Calculated values (LDA, FLEUR) of the band gaps are listed for 14 crystals that contain oxygen. All structures were first relaxed with PBEsol. The mean atomic mass follows directly from the formula and was not calculated.

| crystal | structure | mean atomic mass (u) | band gap (eV) |
|---|---|---|---|
| La2AlRuO6 | P4/mmm | 50 | 0.000 |
| Nb2CoO6 | P4_2/mnm | 38 | 0.000 |
| NbO2 | P4_2/mnm | 42 | 0.000 |
| NiO | R-3m | 37 | 0.381 |
| ScAlBi2O6 | P-6m2 | 59 | 1.145 |
| TiSi3O8 | Cmmm | 22 | 1.651 |
| TiO2 | rutile | 27 | 1.802 |
| LaSc2BiO6 | I-42m | 53 | 2.203 |
| Li2CdSiO4 | C2/m | 27 | 2.268 |
| GeO2 | I4_1/amd | 35 | 2.304 |
| LaIO | P4/nmm | 94 | 3.135 |
| Ba2ZrHfO6 | Fm-3m | 64 | 3.313 |
| Si3SnO8 | Cmmm | 28 | 3.321 |
| LaClO | P4/nmm | 63 | 3.856 |

Sorting by mean atomic mass gives no clear order in the band gap.

Measured band gaps are usually larger than those calculated with LDA.